The effective electron mass and minimum direct gap of crystals that contain oxygen

This table gives the effective electron mass and minimum direct gap for 12 crystals that contain oxygen. The values come from calculations with PBEsol, done in SIESTA. The structures used here come from an earlier relaxation with PBE. The mean atomic mass is not a result of the calculations. It follows from the formula.

```
crystal,mean atomic mass (u),electron mass (mₑ),minimum direct gap (eV)
LaAl2BiO6 (I-42m),50,0.30,2.470
MgZnW2O8 (P2),49,1.63,3.020
AlGa2InO6 (Cm),38,0.24,1.967
HfSnPb2O6 (R3m),81,0.35,2.868
SnO2 (Pa-3),50,0.09,0.409
Sc2Al3CuO8 (P1),26,0.50,2.125
Ta2O5 (Cm),63,2.28,2.971
LaYSc2O6 (Pm),41,1.07,3.381
TaInSn2O6 (P4/mmm),63,0.25,1.697
LaYAl2O6 (Imm2),38,0.79,4.098
Al5InWO12 (P1),33,2.82,2.912
ScGaSi2O7 (C2),26,0.60,3.886
```

Of all crystals in the table, LaYAl2O6 has the largest minimum direct gap, at 4.098 eV. The smallest minimum direct gap belongs to SnO2, at 0.409 eV. As a tendency, the effective electron mass is larger in crystals whose minimum direct gap is larger. This does not hold for every pair. The tendency fails for LaYAl2O6 and Al5InWO12. Of the two, LaYAl2O6 has the larger minimum direct gap, with 4.098 eV against 2.912 eV. But the effective electron mass of LaYAl2O6 is smaller: 0.79 mₑ against 2.82 mₑ. The same holds for ScGaSi2O7 and Ta2O5. The minimum direct gap of ScGaSi2O7 is 3.886 eV, and that of Ta2O5 is 2.971 eV. So ScGaSi2O7 has the larger minimum direct gap. But the effective electron mass of ScGaSi2O7 is smaller, with 0.60 mₑ against 2.28 mₑ. The 3 crystals that contain tin have a mean minimum direct gap of 1.658 eV. For the others, the mean is 2.981 eV.